**Calculated density and volume per atom of crystals of space group Pm-3m**

The following values of the density and volume per atom refer to 12 crystals of space group Pm-3m and were obtained from rSCAN calculations performed with GPAW 26.7.0. Unlike the other columns, the mean atomic mass is obtained from the formula alone and not from the calculations.

\begin{tabular}{lrrr}
\hline
crystal & density (g/cm³) & mean atomic mass (u) & volume per atom (Å³) \\
\hline
LaGa6 & 4.633 & 80 & 28.53 \\
Mg3SbN & 4.229 & 42 & 16.39 \\
Te & 6.546 & 128 & 32.37 \\
Na3LiI4 & 3.739 & 73 & 32.39 \\
Bi & 10.000 & 209 & 34.70 \\
Ge & 6.295 & 73 & 19.16 \\
Sb & 6.831 & 122 & 29.60 \\
Mg3PN & 2.740 & 24 & 14.29 \\
As & 6.225 & 75 & 19.99 \\
RbK3F4 & 2.961 & 35 & 19.54 \\
S & 3.142 & 32 & 16.94 \\
Mg3AsN & 3.619 & 32 & 14.85 \\
\hline
\end{tabular}

Crystals with a higher density tend, on the whole, to have a higher mean atomic mass as well. The tendency does not hold for Ge and LaGa6. With a density of 6.295 g/cm³, Ge exceeds LaGa6 (4.633 g/cm³) in this respect, but its mean atomic mass of 73 u is lower than that of LaGa6, which is 80 u. LaGa6 has heavier atoms than Ge and is nevertheless less dense. The explanation lies in the space they occupy, with a volume per atom of 28.53 Å³ compared with 19.16 Å³. Going down the group in the series Mg3PN 2.740 g/cm³, Mg3AsN 3.619 g/cm³, Mg3SbN 4.229 g/cm³, the density rises at each step.